Point defects in crystals that contain titanium: density of states near the Fermi level, outward shift of the neighbours, defect formation energy and maximum shift of a host atom

For each of 12 point defects in crystals that contain titanium, the density of states near the Fermi level, outward shift of the neighbours, defect formation energy and maximum shift of a host atom were calculated with PBE in GPAW and entered in the table below.

```
crystal     crystal structure                                                defect  DOS within 0.4 eV of the Fermi level (states/eV per atom)  mean outward shift of neighbours (Å)  defect formation energy (eV)  max. shift of a host atom (Å)
TiVC2                    R-3m                           V vacancy, cell of 27 atoms                                                      0.349                                  0.05                           6.2                            0.1
Ti2AlC               P6_3/mmc                    Al-on-C antisite, cell of 32 atoms                                                      0.490                                  0.25                           6.1                            0.3
TiTa3C4                  Pmmm            Ta vacancy (site 1 of 2), cell of 31 atoms                                                      0.271                                  0.05                           4.6                            0.1
Ti5Te4                   I4/m                          Te vacancy, cell of 26 atoms                                                      0.978                                  0.01                           3.6                            0.1
TiWPC                   P-6m2            P vacancy (next to 6 Ti), cell of 31 atoms                                                      0.456                                  0.03                           2.5                            0.0
Ti4Si3Ge                 Fmmm  Si vacancy (next to 4 Si and 8 Ti), cell of 31 atoms                                                      0.722                                 -0.02                           2.1                            0.1
TiCoSi2Ge2                R3m           Si vacancy (10-fold site), cell of 23 atoms                                                      0.452                                 -0.04                           1.7                            0.5
TiBe12                 I4/mmm           Be vacancy (10-fold site), cell of 25 atoms                                                      0.224                                 -0.02                           1.7                            0.1
TiCu                  WC type                          Cu vacancy, cell of 35 atoms                                                      1.026                                 -0.05                           1.1                            0.2
Ti4H5                   P-42m             H vacancy (site 2 of 3), cell of 35 atoms                                                      0.560                                 -0.08                           0.9                            0.1
TiTaC2                 P4/mmm                   Ta-on-Ti antisite, cell of 32 atoms                                                      0.304                                  0.01                           0.6                            0.0
TiGa5Co                P4/mmm    Co-on-Ga antisite (12-fold site), cell of 28 atoms                                                      0.427                                 -0.07                          -0.9                            0.2
```

The outward shift of the neighbours and the defect formation energy broadly go together: crystals whose outward shift of the neighbours is larger mostly have a higher defect formation energy. The tendency fails for the Ta-on-Ti antisite in TiTaC2 relative to the Si vacancy in TiCoSi2Ge2: the outward shift of the neighbours is larger for the Ta-on-Ti antisite in TiTaC2 (0.01 Å, as against -0.04 Å), whereas the defect formation energy is lower (0.6 eV, as against 1.7 eV). The 5 crystals that contain carbon have a mean outward shift of the neighbours of 0.08 Å, the remainder one of -0.04 Å. Defect energies are for neutral defects, with atoms exchanged with the pure elements.